## Table of electronic permittivity and minimum direct gap for crystals of three elements

This page collects 8 crystals of three elements together with their electronic permittivity and minimum direct gap, which we calculated with AM05 using VASP 6.6.1. Structure relaxation was done separately with PBE before the calculations shown here. Unlike the other columns, the mean atomic mass comes straight from the formula rather than from the calculations.

```
crystal,structure,electronic relative permittivity,mean atomic mass (u),minimum direct gap (eV)
Si2CO6,C222,2.6,18,6.0
KZnF3,cubic perovskite,2.4,32,5.2
AlBN2,P3m1,4.9,16,4.9
ScAlN2,P3m1,5.9,25,3.2
GaAlN2,P3m1,5.2,31,2.7
AlGa2N3,P6_3mc,5.4,35,2.4
ScInN2,R-3m,9.3,47,2.3
ScGa2N3,P6_3mc,6.4,38,2.1
```

There is a general tendency for the minimum direct gap to be smaller in crystals whose electronic permittivity is higher, with some exceptions. The tendency does not hold for Si2CO6 and KZnF3. Although the electronic permittivity of Si2CO6 is higher (2.6 against 2.4), its minimum direct gap is larger than that of KZnF3 (6.0 eV against 5.2 eV). Taken as a group, the 3 crystals that contain scandium have a mean electronic permittivity of 7.2, the others one of 4.1.